This table contains calculated values of lattice parameter a, shear modulus and lattice parameter b for 8 crystals of space group Cmmm that contain oxygen. The calculations used PBE and were carried out in GPAW 26.7.0.

```
crystal,a (Å),shear modulus (GPa),b (Å)
ScTaO4,6.71,94.26,6.9313
TiSiO4,6.31,143.03,6.3714
MnSnO4,6.51,90.15,6.6092
YTaO4,6.95,79.06,7.1917
TiSnO4,6.69,97.85,6.7194
Zr3GeO8,6.76,99.40,6.7863
TiGeO4,6.48,118.36,6.5101
SiGeO4,6.14,160.18,6.2071
```

Of all entries, SiGeO4 has the highest shear modulus, 160.18 GPa, and YTaO4 the lowest, 79.06 GPa. Shear modulus and lattice parameter b tend to move in opposite directions in this table. The tendency does not hold for Zr3GeO8 compared with MnSnO4. Although the shear modulus of Zr3GeO8 is higher (99.40 GPa against 90.15 GPa), its lattice parameter b, 6.7863 Å, is larger than the 6.6092 Å of MnSnO4. Averaged over the 3 crystals that contain germanium, the shear modulus is 125.98 GPa. Averaged over the rest, it is 100.87 GPa.